Crystals of space group I4/mmm compared by formation energies

The rows hold 9 crystals of space group I4/mmm. Their formation energies are calculated values, obtained with LDA in VASP. The mean atomic mass is not a calculated result. It follows from the formula.

| crystal | formation energy (eV/atom) | mean atomic mass (u) |
|---|---|---|
| SrLi2Nb2O7 | -2.960 | 33 |
| Nb2O5 | -2.868 | 38 |
| TiCo2Si2 | -0.726 | 44 |
| Nb2S5 | -0.556 | 49 |
| K2Ga3 | -0.190 | 57 |
| Mo4N3 | -0.561 | 61 |
| Cd5SeS4 | -0.566 | 77 |
| Nb2Se5 | -0.203 | 83 |
| Cd8SiGe2Sn | 0.136 | 99 |

Sort the rows by mean atomic mass, and the formation energy mostly rises along with it. Cd5SeS4 and Nb2S5 go against this. Cd5SeS4 has the higher mean atomic mass (77 u against 49 u) but the lower formation energy (-0.566 eV/atom against -0.556 eV/atom). Down one group of the periodic table: Nb2O5 -2.868 eV/atom, Nb2S5 -0.556 eV/atom, Nb2Se5 -0.203 eV/atom. The formation energy rises at each step. The highest formation energy belongs to Cd8SiGe2Sn (0.136 eV/atom), and the lowest formation energy to SrLi2Nb2O7 (-2.960 eV/atom).